## Calculated defect formation energy and density of states near the Fermi level for point defects in crystals that contain molybdenum

Listed here are the defect formation energy and density of states near the Fermi level of 14 point defects in crystals that contain molybdenum. All values were obtained from PBE calculations run in GPAW 26.7.0.

```
crystal     crystal structure                                                     defect  defect formation energy (eV)  DOS within 0.4 eV of the Fermi level (states/eV per atom)
Al10WMo                  P312          Mo-on-Al antisite (site 2 of 5), cell of 36 atoms                           0.6                                                       0.31
TiMoC                    P3m1                        Ti-on-Mo antisite, cell of 27 atoms                          −0.5                                                       0.64
Zr4MoC5                  R-3m          Mo-on-Zr antisite (site 1 of 2), cell of 30 atoms                           2.2                                                       0.29
KAgMo2C2                P-6m2                               Ag vacancy, cell of 23 atoms                           1.3                                                       0.63
MoN                  P6_3/mmc                           H interstitial, cell of 33 atoms                           1.7                                                       0.43
W3MoSi8                  Pmmm  Si vacancy (next to 2 Mo, 5 Si and 3 W), cell of 23 atoms                           2.7                                                       0.37
MoGe2                  I4/mmm                               Ge vacancy, cell of 26 atoms                           1.8                                                       0.44
ScTaMo4                 F-43m                               Ta vacancy, cell of 23 atoms                           5.0                                                       0.83
MoSiGe                   I4mm                        Ge-on-Mo antisite, cell of 27 atoms                           4.5                                                       0.29
NbAl10Mo                  R-3                        Mo-on-Nb antisite, cell of 48 atoms                           0.1                                                       0.23
AlPtMo6                  Pm-3                           C interstitial, cell of 33 atoms                           2.2                                                       0.65
NbPd2MoSi2             Pmn2_1                 Pd vacancy (site 1 of 2), cell of 23 atoms                           1.5                                                       0.54
ZrMoN2                    P-6                 Mo vacancy (site 2 of 3), cell of 35 atoms                           4.1                                                       0.35
WMoSi3Ge                 P4mm                         W-on-Ge antisite, cell of 24 atoms                           2.8                                                       0.32
```

No consistent tendency linking density of states near the Fermi level to defect formation energy can be made out from these data.

The energies given are for neutral defects, where atoms are exchanged with the pure elements.